For this exercise I calculated the mean nearest-neighbour distance and density of 7 crystals of space group Cmcm with PET-OMat-S, running UPET, and collected the results in the table below. The formula alone fixes the mean atomic mass, so this column does not depend on the calculations.

```
crystal,mean nearest-neighbour distance (Å),mean atomic mass (u),density (g/cm³)
GdPd,2.9584,131.84,9.342
V3AsP2,2.4005,48.28,5.719
InI,3.2814,120.86,5.138
HfSi2,2.5752,78.22,7.909
ZrCuAgS3,2.4472,59.80,5.292
Na9Sn4,3.1609,52.44,3.013
Al2O3,1.8782,20.39,4.010
```

- Of all entries, InI has the largest mean nearest-neighbour distance, at 3.2814 Å, and Al2O3 the smallest, at 1.8782 Å.
- I see a tendency for mean atomic mass and mean nearest-neighbour distance to go up together, with some exceptions.
- There are exceptions, such as HfSi2 and Na9Sn4: HfSi2 has the higher mean atomic mass (78.22 u against 52.44 u), yet its mean nearest-neighbour distance is smaller (2.5752 Å against 3.1609 Å).